Table of density and elastic constant C11 for crystals of space group Fm-3m

For 11 crystals of space group Fm-3m I have put together the density and elastic constant C11 below. None of these numbers are measured. They come from PET-OMat-S calculations run in UPET. The mean atomic mass is fixed by the formula, so it is not something the calculations produced.

| crystal | mean atomic mass (u) | density (g/cm³) | C11 (GPa) |
|---|---|---|---|
| Cs2InAgBr6 | 96.79 | 4.6 | 31.8 |
| AlFe3 | 48.63 | 6.9 | 140.8 |
| Ba2TaAlO6 | 57.86 | 7.4 | 236.3 |
| Al7Ag | 37.09 | 3.7 | 101.2 |
| MnFeNi6 | 57.87 | 8.6 | 256.8 |
| K2AuPCl6 | 51.88 | 3.3 | 17.8 |
| ZrNbF6 | 37.26 | 3.2 | 190.7 |
| Rb2TaCl6 | 62.73 | 3.4 | 16.7 |
| Ba2SbAsS6 | 66.37 | 4.4 | 109.2 |
| Li3Bi | 57.45 | 5.0 | 36.5 |
| SrSnBi2O6 | 72.03 | 7.2 | 225.2 |

There is a tendency for a higher density to go with a higher elastic constant C11. It is a tendency, not a strict rule. The tendency does not hold for Cs2InAgBr6 and ZrNbF6. Although Cs2InAgBr6 has a higher density (4.6 g/cm³ against 3.2 g/cm³), its elastic constant C11 (31.8 GPa) is lower than that of ZrNbF6 (190.7 GPa). MnFeNi6 has the highest elastic constant C11 in the table, at 256.8 GPa. The lowest elastic constant C11 belongs to Rb2TaCl6, at 16.7 GPa.